For this report I calculated the mean nearest-neighbour distance, formation energy and density of 7 crystals of space group R3m that contain lead, using r2SCAN in the unnamed code, and the results are gathered in the table below.

```
crystal,mean nearest-neighbour distance (Å),formation energy (eV/atom),density (g/cm³)
LiAu2Sn2Pb,2.7697,-0.2423,9.719
SnPb3Te2Se2,3.0983,-0.5217,7.582
Zn2Pb2As3P,2.5217,-0.0802,6.423
Be2Pb2As3P,2.4007,-0.0047,6.202
Be2Pb2AsP3,2.3485,0.0095,5.711
Mg2Pb2As3P,2.6061,-0.2331,5.231
Si9Pb,2.3770,0.1474,3.514
```

The formation energy ranges from -0.5217 eV/atom for SnPb3Te2Se2 up to 0.1474 eV/atom for Si9Pb. Crystals whose formation energy is higher mostly turn out to have a smaller mean nearest-neighbour distance. Si9Pb goes against this. Its formation energy is higher than that of Be2Pb2AsP3 (0.1474 eV/atom against 0.0095 eV/atom), yet its mean nearest-neighbour distance is larger (2.3770 Å against 2.3485 Å).